# Summary of computed band gaps for crystals of space group C2/m that contain oxygen

For 16 crystals of space group C2/m that contain oxygen, the band gaps were calculated with r2SCAN using the unnamed plane-wave code. The results are given in the table below. The geometries used here were taken from earlier relaxations with PBEsol. The values of mean atomic mass were taken from the formulas and were not part of the computed results.

\begin{tabular}{lrr}
\hline
crystal & mean atomic mass (u) & band gap (eV) \\
\hline
Li4NbAg3O8 & 35.8 & 0.000 \\
SiGe3O8 & 31.2 & 3.036 \\
Cd2As2O7 & 44.2 & 2.433 \\
Li4NbAu3O8 & 52.5 & 0.000 \\
MgZnO2 & 30.4 & 2.945 \\
BaSnP2O8 & 37.2 & 4.694 \\
Li4NbCu3O8 & 27.5 & 0.000 \\
Ca2Ti3O8 & 27.1 & 3.233 \\
HfSiO4 & 45.1 & 5.413 \\
Sc2Si2O7 & 23.5 & 5.016 \\
ZrGeO4 & 38.0 & 4.340 \\
NaLiNb4O10 & 35.1 & 0.000 \\
LuScNi4O8 & 41.6 & 0.000 \\
Y2O3 & 45.2 & 4.630 \\
TaNbO5 & 50.6 & 2.313 \\
Co3Pd2PtO6 & 56.7 & 0.000 \\
\hline
\end{tabular}

No clear relation between the band gap and the mean atomic mass was found in this table. The 4 crystals that contain lithium had a mean band gap of 0.000 eV, compared with 3.171 eV for the remainder.